Here the calculated lattice parameter c and Young's modulus are shown for 6 crystals of space group Immm that contain ruthenium. The values come from PBEsol calculations carried out in the unnamed plane-wave code. The mean atomic mass is taken from the formula of each crystal and does not come from the calculations.

| crystal | c (Å) | mean atomic mass (u) | Young's modulus (GPa) |
|---|---|---|---|
| AlRu3 | 8.541 | 82.5 | 332 |
| Rh2Ru | 8.010 | 102.3 | 492 |
| Cu2Ru | 7.928 | 76.1 | 179 |
| Ru3WO8 | 6.723 | 51.3 | 248 |
| Ir3RuO8 | 6.322 | 67.1 | 283 |
| IrRu3O8 | 6.314 | 52.0 | 272 |

The Young's modulus ranges from 179 GPa for Cu2Ru to 492 GPa for Rh2Ru. Across most of the table, the crystals with a higher mean atomic mass are also the ones with a higher Young's modulus. IrRu3O8 and Cu2Ru are one counterexample. The mean atomic mass of Cu2Ru (76.1 u) is higher than that of IrRu3O8 (52.0 u), but the Young's modulus of Cu2Ru (179 GPa) is lower than that of IrRu3O8 (272 GPa).